For 6 crystals that contain iron, the Young's modulus and bulk modulus were calculated with MACE-MPA-0 using MACE, and the results are given below.

```
crystal	Young's modulus (GPa)	bulk modulus (GPa)
FeGe2 (P4/mmm)	165.54	137.97
ScFeBi2O6 (R-3)	131.29	96.78
Sc3ZrHf2FeTe2 (Amm2)	97.22	79.99
La3Al2FeO9 (Cmmm)	270.18	180.18
Sr2FeNiO6 (P4/mmm)	178.20	128.64
AlInFe2Co4 (R-3m)	213.78	190.09
```

As a tendency, the bulk modulus increases with the Young's modulus, so crystals with a higher Young's modulus mostly show a higher bulk modulus. An exception is La3Al2FeO9, whose Young's modulus of 270.18 GPa is higher than that of AlInFe2Co4 (213.78 GPa), while its bulk modulus, 180.18 GPa, is lower than that of AlInFe2Co4, 190.09 GPa. Among these crystals, the bulk modulus is highest for AlInFe2Co4 (190.09 GPa) and lowest for Sc3ZrHf2FeTe2 (79.99 GPa).

Calculations of this kind cannot tell whether every crystal in this list can actually be made. Some are known only on paper.